Data set of crystals of space group P4/nmm that contain oxygen with band gap, Young's modulus and lattice parameter a

This table lists 8 crystals of space group P4/nmm that contain oxygen with their band gap, Young's modulus and lattice parameter a. All values were calculated with PBEsol in the unnamed code.

```
crystal	band gap (eV)	Young's modulus (GPa)	a (Å)
ThTeO	0.00	155.3	4.10
LaCrSbO	0.00	106.1	4.19
KLaMoO4	0.00	114.4	3.97
WO3	0.57	246.5	5.31
ThSeO	0.58	171.3	4.00
BaSrHfTiO6	1.85	271.3	5.73
BaSrHfSnO6	2.56	248.6	5.83
KLaZrO4	3.44	108.2	3.98
```

On the whole, Young's modulus follows lattice parameter a: where the lattice parameter a is larger, the Young's modulus tends to be higher. One exception is LaCrSbO: its lattice parameter a is larger than that of KLaMoO4 (4.19 Å against 3.97 Å), yet its Young's modulus is lower, at 106.1 GPa against 114.4 GPa. At the top end of the Young's modulus range stands BaSrHfTiO6 with 271.3 GPa. The bottom end is LaCrSbO with 106.1 GPa.